Crystals that contain aluminium, with formation energies

Calculated formation energies are tabulated for 16 crystals that contain aluminium. Calculations were done with PBE in VASP 6.6.1. The mean atomic mass is not a calculated result. It follows from the formula.

| crystal | formation energy (eV/atom) | mean atomic mass (u) |
|---|---|---|
| TiTa2NbAl12 (Pmmm) | -0.370 | 52 |
| AlCuPtAs (Pmn2_1) | -0.334 | 90 |
| YAlIn2N4 (I4/mmm) | -0.447 | 50 |
| Nb4AlGaC2 (P-3m1) | -0.591 | 62 |
| TaAl4C4 (P-3m1) | -0.234 | 37 |
| NaAlHg2As2 (Ibam) | -0.163 | 100 |
| DyCr4Al8 (I4/mmm) | -0.213 | 45 |
| AlCu5 (C2/m) | -0.091 | 57 |
| Al4In3Sb4As3 (R3m) | -0.204 | 83 |
| SrAl3Ga (Cmme) | -0.272 | 48 |
| Al3InNi2Cu2 (I4mm) | -0.301 | 55 |
| AlP (WC type) | -0.141 | 29 |
| AlGa4As5 (Cm) | -0.375 | 68 |
| Al3Pd2 (P-3m1) | -0.769 | 59 |
| Er2Al5Ga4Co3 (Cmcm) | -0.527 | 66 |
| La5Al2Co3 (I2_13) | -0.263 | 93 |

AlCu5 has the highest formation energy in the table, at -0.091 eV/atom. Al3Pd2 has the lowest, at -0.769 eV/atom. The formation energy and the mean atomic mass appear unrelated here.